I ran PBEsol calculations in the unnamed code for 8 crystals that contain cadmium, and the table collects their longitudinal speed of sound and Young's modulus.

```
crystal,longitudinal speed of sound (km/s),Young's modulus (GPa)
MgCdHg3Se5 (Imm2),3.224,39
Mg2CdHg3S6 (Cm),3.860,45
ZnCdHgO3 (C2/m),3.246,49
Cd3PbTe4 (Pm-3m),3.308,62
MgZn2CdO4 (Amm2),5.402,76
Y4CdAgHg2 (R-3m),3.660,79
ZrCdO3 (R3c),6.367,178
CdRe3Ge2 (P6/mmm),4.951,226
```

As a rule, the higher the longitudinal speed of sound, the higher the Young's modulus, although the trend is not strict. One case against the trend: for Mg2CdHg3S6 the longitudinal speed of sound is 3.860 km/s and the Young's modulus is 45 GPa, for Cd3PbTe4 the longitudinal speed of sound is 3.308 km/s and the Young's modulus is 62 GPa. The higher longitudinal speed of sound here comes with the lower Young's modulus.